# Point defects in crystals that contain aluminium: maximum gap near the Fermi level and distance to the site's neighbours

Listed here are 12 point defects in crystals that contain aluminium with their maximum gap near the Fermi level and distance to the site's neighbours, calculated at the LDA level using VASP.

```
crystal,crystal structure,defect,max. gap near the Fermi level (eV),mean distance to neighbours (Å)
Al5GaN6,P31m,20% Zn,3.422,1.984
Al2O3,C2/m,"Zr-doped, cell of 30 atoms",3.980,2.026
LaScAlBiO6,R3,"Sn-doped, cell of 40 atoms",2.303,2.045
Al3GaO6,R3,"Zr-doped, cell of 40 atoms",4.727,2.106
AlN,wurtzite,"Sn-doped, cell of 48 atoms",3.260,2.141
AlInO3,R32,25% Sn,2.080,2.205
AlGa2InO6,R3,"Pb-doped, cell of 40 atoms",1.634,2.290
AlInAsP,R3m,"Si-doped, cell of 28 atoms",0.965,2.334
Al3AsP2,Imm2,"Ga-doped, cell of 30 atoms",1.314,2.374
Al3GaIn2N6,P3m1,4.17% Se,1.056,2.404
AlAs,wurtzite,12.5% Zn,1.448,2.413
Al4AsP3,Amm2,"Pb-doped, cell of 32 atoms",0.838,2.658
```

Crystals with a larger maximum gap near the Fermi level mostly have a smaller distance to the site's neighbours. AlAs with 12.5% Zn does not fit this tendency: its maximum gap near the Fermi level is larger than that of Si-doped AlInAsP (1.448 eV against 0.965 eV), yet its distance to the site's neighbours is larger (2.413 Å against 2.334 Å). At 4.727 eV, the maximum gap near the Fermi level of Zr-doped Al3GaO6 is the largest in the set. The smallest maximum gap near the Fermi level belongs to Pb-doped Al4AsP3, with 0.838 eV. Of the crystals in the table, 4 contain arsenic. Their mean maximum gap near the Fermi level is 1.141 eV, compared with 2.808 eV for the remaining ones.